The table lists the lattice parameter b and entropy at 298 K of 11 crystals of space group Pnnm, calculated with PET-OMAD-S in UPET 0.3.1.

```
crystal   b (Å)  entropy at 298 K (J/(K·mol of atoms))
CaI2     7.4729                                     52
CdCl2    6.3350                                     40
FeTe2    6.1897                                     33
OsAs2    6.1954                                     30
RuSe2    5.9212                                     29
RuAs2    6.1776                                     28
FeAs2    5.9181                                     27
FeSe2    5.6900                                     27
OsS2     5.6068                                     22
RuP2     5.8679                                     20
FeP2     5.5811                                     18
```

As a tendency, the lattice parameter b increases with the entropy at 298 K, so crystals with a higher entropy at 298 K mostly show a larger lattice parameter b. Compared with OsAs2, FeTe2 has a higher entropy at 298 K (33 J/(K·mol of atoms) against 30 J/(K·mol of atoms)) but a smaller lattice parameter b (6.1897 Å against 6.1954 Å), which runs against the trend. Among these crystals, the entropy at 298 K is highest for CaI2 (52 J/(K·mol of atoms)) and lowest for FeP2 (18 J/(K·mol of atoms)).